# Crystals of space group C2/m, calculated maximum zone-centre phonon frequency without LO shift and longitudinal speed of sound

This record gives calculated maximum zone-centre phonon frequency without LO shift and longitudinal speed of sound for 8 crystals of space group C2/m. The calculations were run in MACE 0.3.16 with MACE-MPA-0.

| crystal | max. phonon at Γ, no LO shift (cm⁻¹) | longitudinal speed of sound (km/s) |
|---|---|---|
| TaNb2CN2 | 643.09 | 6.6 |
| Ga2In2GeO8 | 731.28 | 6.1 |
| CoNi2Pd | 249.48 | 5.7 |
| Mn4CdO8 | 528.38 | 5.5 |
| GaIn2Cu3O6 | 643.80 | 5.4 |
| MnFeNi4Pt2 | 279.90 | 5.3 |
| Co3Pt2 | 209.52 | 5.1 |
| Ta4NbMo | 187.58 | 4.4 |

The maximum zone-centre phonon frequency without LO shift was highest for Ga2In2GeO8 (731.28 cm⁻¹) and lowest for Ta4NbMo (187.58 cm⁻¹). As a rule, where the maximum zone-centre phonon frequency without LO shift was higher, the longitudinal speed of sound was higher too. The trend did not hold for GaIn2Cu3O6 compared with CoNi2Pd. Although GaIn2Cu3O6 had the higher maximum zone-centre phonon frequency without LO shift (643.80 cm⁻¹ versus 249.48 cm⁻¹), its longitudinal speed of sound (5.4 km/s) was lower than that of CoNi2Pd (5.7 km/s). The 3 crystals that contain oxygen had a mean maximum zone-centre phonon frequency without LO shift of 634.49 cm⁻¹, the others one of 313.91 cm⁻¹.